The following table presents calculated values of the density, Debye temperature and bulk modulus for 10 crystals that contain aluminium. The calculations were performed in SevenNet with SevenNet-l3i5. Whereas the other quantities were calculated, the mean atomic mass is fixed by the chemical formula.

```json
[
  {"crystal": "AlBi3O6 (R3)", "density (g/cm³)": 8.6, "elastic Debye temperature (K)": 182.6, "mean atomic mass (u)": 75.0, "bulk modulus (GPa)": 93.4},
  {"crystal": "AlCu2Rh (P4/mmm)", "density (g/cm³)": 8.2, "elastic Debye temperature (K)": 337.5, "mean atomic mass (u)": 64.2, "bulk modulus (GPa)": 156.5},
  {"crystal": "Al2GaInSbP3 (P1)", "density (g/cm³)": 3.9, "elastic Debye temperature (K)": 337.0, "mean atomic mass (u)": 56.6, "bulk modulus (GPa)": 61.5},
  {"crystal": "SrAlP (P4/nmm)", "density (g/cm³)": 3.0, "elastic Debye temperature (K)": 289.9, "mean atomic mass (u)": 48.5, "bulk modulus (GPa)": 44.1},
  {"crystal": "AlGa3In2N6 (P31m)", "density (g/cm³)": 5.9, "elastic Debye temperature (K)": 508.2, "mean atomic mass (u)": 45.8, "bulk modulus (GPa)": 156.3},
  {"crystal": "Ce2TiAlO6 (P4/mmm)", "density (g/cm³)": 6.5, "elastic Debye temperature (K)": 555.7, "mean atomic mass (u)": 45.1, "bulk modulus (GPa)": 184.4},
  {"crystal": "LuAlGa2O6 (R3)", "density (g/cm³)": 7.0, "elastic Debye temperature (K)": 500.8, "mean atomic mass (u)": 43.7, "bulk modulus (GPa)": 176.8},
  {"crystal": "AlGa4N5 (R-3m)", "density (g/cm³)": 6.6, "elastic Debye temperature (K)": 618.8, "mean atomic mass (u)": 37.6, "bulk modulus (GPa)": 220.0},
  {"crystal": "YSc2AlN4 (I4/mmm)", "density (g/cm³)": 4.6, "elastic Debye temperature (K)": 740.1, "mean atomic mass (u)": 32.7, "bulk modulus (GPa)": 184.8},
  {"crystal": "ScAlGa2O6 (R3)", "density (g/cm³)": 5.0, "elastic Debye temperature (K)": 632.1, "mean atomic mass (u)": 30.7, "bulk modulus (GPa)": 191.9}
]
```

Among these crystals, the bulk modulus is highest for AlGa4N5 (220.0 GPa) and lowest for SrAlP (44.1 GPa). Crystals with a higher Debye temperature tend to have a higher bulk modulus as well, although the relation is not strict. Compared with AlGa4N5, YSc2AlN4 has the higher Debye temperature (740.1 K against 618.8 K) and nevertheless the lower bulk modulus (184.8 GPa against 220.0 GPa), contrary to the tendency. Although the Debye temperature of AlCu2Rh (337.5 K) is close to that of Al2GaInSbP3 (337.0 K), the two differ markedly in bulk modulus, with 156.5 GPa and 61.5 GPa.